Calculated effective electron mass, band gap and effective hole mass for a set of crystals of three elements

Listed below are 6 crystals of three elements together with their effective electron mass, band gap and effective hole mass. These quantities were computed with vdW-DF2, and the calculations were run in SIESTA. The atomic positions and cell shapes were taken from earlier relaxations carried out with PBE.

```json
[
  {"crystal": "Zn3CdO4", "structure": "Amm2", "electron mass (mₑ)": 0.1, "band gap (eV)": 0.4, "hole mass (mₑ)": 0.3},
  {"crystal": "Sc5GaN6", "structure": "C2/m", "electron mass (mₑ)": 0.3, "band gap (eV)": 0.4, "hole mass (mₑ)": 0.4},
  {"crystal": "Zn3As2O8", "structure": "C2/c", "electron mass (mₑ)": 0.3, "band gap (eV)": 2.2, "hole mass (mₑ)": 5.4},
  {"crystal": "VCoSi", "structure": "half-Heusler", "electron mass (mₑ)": 0.3, "band gap (eV)": 0.6, "hole mass (mₑ)": 0.6},
  {"crystal": "Na3ICl2", "structure": "P-3m1", "electron mass (mₑ)": 0.4, "band gap (eV)": 2.9, "hole mass (mₑ)": 0.8},
  {"crystal": "WSnO5", "structure": "Pmn2_1", "electron mass (mₑ)": 0.8, "band gap (eV)": 0.9, "hole mass (mₑ)": 2.7}
]
```

In general, the band gap tends to be larger where the effective hole mass is larger. A counterexample is provided by Zn3As2O8 and Na3ICl2. With an effective hole mass of 5.4 mₑ, Zn3As2O8 exceeds the 0.8 mₑ of Na3ICl2 in this respect, yet its band gap is smaller: 2.2 eV, as opposed to 2.9 eV for Na3ICl2.

The effective hole mass ranges from 0.3 mₑ for Zn3CdO4 to 5.4 mₑ for Zn3As2O8. The 3 crystals that contain oxygen have a mean effective hole mass of 2.8 mₑ, while the remaining crystals have a mean of 0.6 mₑ.